# Crystals that contain molybdenum, calculated Fermi velocity, c-axis phonon-limited resistivity at 300 K and volume per atom

For 14 crystals that contain molybdenum, the Fermi velocity, c-axis phonon-limited resistivity at 300 K and volume per atom were calculated with r2SCAN using the unnamed plane-wave code. The results are given below.

\begin{tabular}{lrrrr}
\hline
crystal & structure & mean Fermi velocity (×10⁵ m/s) & c-axis phonon-limited resistivity at 300 K (μΩ cm) & volume per atom (Å³) \\
\hline
MoSb & WC type & 5.61 & 22.2 & 19.74 \\
NbMo2 & I4/mmm & 7.81 & 5.1 & 16.36 \\
TaMo2 & CdI2 type & 7.36 & 4.6 & 16.30 \\
NbAlMo2 & P4/mmm & 3.93 & 20.3 & 16.12 \\
W2Mo & P-3m1 & 8.36 & 5.2 & 15.82 \\
TiMo2 & I4/mmm & 4.85 & 18.7 & 15.70 \\
Ti2CuMo & P4/mmm & 3.38 & 30.0 & 15.07 \\
Ir3Mo & P-6m2 & 4.90 & 21.7 & 14.48 \\
HfMoPC & P3m1 & 3.18 & 419.9 & 13.74 \\
AlWMoC & P3m1 & 3.53 & 90.6 & 13.07 \\
AlMoC2 & P-6m2 & 8.05 & 11.7 & 11.49 \\
TiMoC2 & P-3m1 & 3.51 & 89.0 & 10.67 \\
WMoC2 & P-3m1 & 3.68 & 29.1 & 10.48 \\
MoN & WC type & 6.47 & 20.1 & 10.07 \\
\hline
\end{tabular}

The highest c-axis phonon-limited resistivity at 300 K in the table belongs to HfMoPC, at 419.9 μΩ cm. The lowest c-axis phonon-limited resistivity at 300 K belongs to TaMo2, at 4.6 μΩ cm. In most cases, a higher Fermi velocity goes with a lower c-axis phonon-limited resistivity at 300 K.

MoSb and NbAlMo2 run against this tendency: MoSb has the higher Fermi velocity (5.61 ×10⁵ m/s against 3.93 ×10⁵ m/s), yet its c-axis phonon-limited resistivity at 300 K is higher (22.2 μΩ cm against 20.3 μΩ cm). W2Mo and TaMo2 form a further exception: W2Mo has the higher Fermi velocity (8.36 ×10⁵ m/s against 7.36 ×10⁵ m/s), yet its c-axis phonon-limited resistivity at 300 K is higher than that of TaMo2 (5.2 μΩ cm against 4.6 μΩ cm). Averaged over the 5 crystals that contain carbon, the c-axis phonon-limited resistivity at 300 K is 128.1 μΩ cm, against 16.4 μΩ cm for the rest.